**Crystals of space group P-62m that contain ruthenium and their calculated elastic constant C13, elastic constant C11 and lattice parameter a**

Calculated values of the elastic constant C13, elastic constant C11 and lattice parameter a for 6 crystals of space group P-62m that contain ruthenium are summarized below. The calculations used PET-MAD-S 1.6 as implemented in UPET 0.3.1.

```
crystal,C13 (GPa),C11 (GPa),a (Å)
ScRuB,93.36,285.37,6.476
LuRuB,95.69,181.29,6.653
Zr3VRu3Si2,120.47,315.19,6.646
ZrVRu,129.92,217.17,6.422
HfRuC,150.20,434.46,6.280
TiRuC,159.50,472.83,6.040
```

The largest lattice parameter a in the table belongs to LuRuB (6.653 Å), and the smallest to TiRuC (6.040 Å). As a rule, though not without exceptions, the crystals with the higher elastic constants C13 show the smaller lattice parameters a. LuRuB runs against this trend. Its elastic constant C13 is higher than that of ScRuB (95.69 GPa against 93.36 GPa), yet its lattice parameter a is larger (6.653 Å against 6.476 Å).